## Computed minimum direct gap, ionisation energy and electron affinity for single layers

Using RPBE+D3 as implemented in VASP 6.6.1, we computed the minimum direct gap, ionisation energy and electron affinity of 9 single layers. The table below summarizes these values. All structures had previously been relaxed with PBE+D3(BJ), a different method from the one used for the properties.

| crystal | minimum direct gap (eV) | ionisation energy (eV) | electron affinity (eV) |
|---|---|---|---|
| BaSnF4 | 4.56 | 5.5 | 1.37 |
| ZnCdCl4 | 4.27 | 7.8 | 3.49 |
| MgCdBr2Cl2 | 3.82 | 7.2 | 3.45 |
| ZnCdBr4 | 3.48 | 7.0 | 3.52 |
| LiBiCl4 | 3.30 | 7.4 | 4.34 |
| SiGe2P3 | 1.83 | 5.6 | 3.79 |
| Bi2Te3 | 1.33 | 5.3 | 4.15 |
| BiSb3Te4Se2 | 1.02 | 4.9 | 4.15 |
| As2Se3 | 0.96 | 5.0 | 4.22 |

The values of the ionisation energy span from 4.9 eV, found for BiSb3Te4Se2, to 7.8 eV, found for ZnCdCl4. Crystals with a higher ionisation energy tend to have a larger minimum direct gap as well. The trend does not hold for LiBiCl4 and BaSnF4. Although the ionisation energy of LiBiCl4, 7.4 eV, is higher than that of BaSnF4, 5.5 eV, its minimum direct gap is smaller, at 3.30 eV against 4.56 eV. The mean ionisation energy is 7.5 eV among the 3 crystals that contain chlorine and 5.5 eV among the rest.